## Calculated change in volume per atom and distance to the site's neighbours for point defects in crystals that contain oxygen

This data set lists the change in volume per atom and distance to the site's neighbours of 11 point defects in crystals that contain oxygen, all calculated with PET-OMAD-S+D3(BJ) in UPET.

| crystal | crystal structure | defect | change in volume (%) | mean distance to neighbours (Å) |
|---|---|---|---|---|
| Ba2ScNbO6 | Fm-3m | 8.33% Cl | 5.61 | 2.37 |
| TiSi2GeN4O2 | P1 | 16.7% Cl | 3.73 | 2.25 |
| AlAgO2 | P6_3/mmc | 12.5% As | 3.26 | 2.05 |
| MgAl2O4 | spinel | 3.12% Se | 2.56 | 2.37 |
| SiGeO4 | P-42_1m | Ga-doped, cell of 24 atoms | 1.13 | 1.93 |
| Bi2SiO5 | Cmc2_1 | H-doped, cell of 32 atoms | 0.72 | 1.51 |
| MgZn3Cd2O6 | C2 | 12.5% Sb | 0.51 | 2.12 |
| TiO2 | P4_2/mnm | Al-doped, +1.2% biaxial strain in the (001) plane, cell of 24 atoms | −0.54 | 1.93 |
| SrTiO3 | cubic perovskite | Ni-doped, cell of 40 atoms | −1.27 | 1.90 |
| Ba2HfPbO6 | P4/mmm | Sb-doped, cell of 40 atoms | −1.45 | 2.00 |
| KBi2SbO6 | R3 | P-doped, cell of 40 atoms | −3.98 | 1.75 |

Crystals with a larger distance to the site's neighbours mostly have a larger change in volume per atom as well, though not in every case. Compare Sb-doped Ba2HfPbO6 with H-doped Bi2SiO5. Although Sb-doped Ba2HfPbO6 has the larger distance to the site's neighbours (2.00 Å, against 1.51 Å for H-doped Bi2SiO5), its change in volume per atom of −1.45 % is smaller than the 0.72 % of H-doped Bi2SiO5.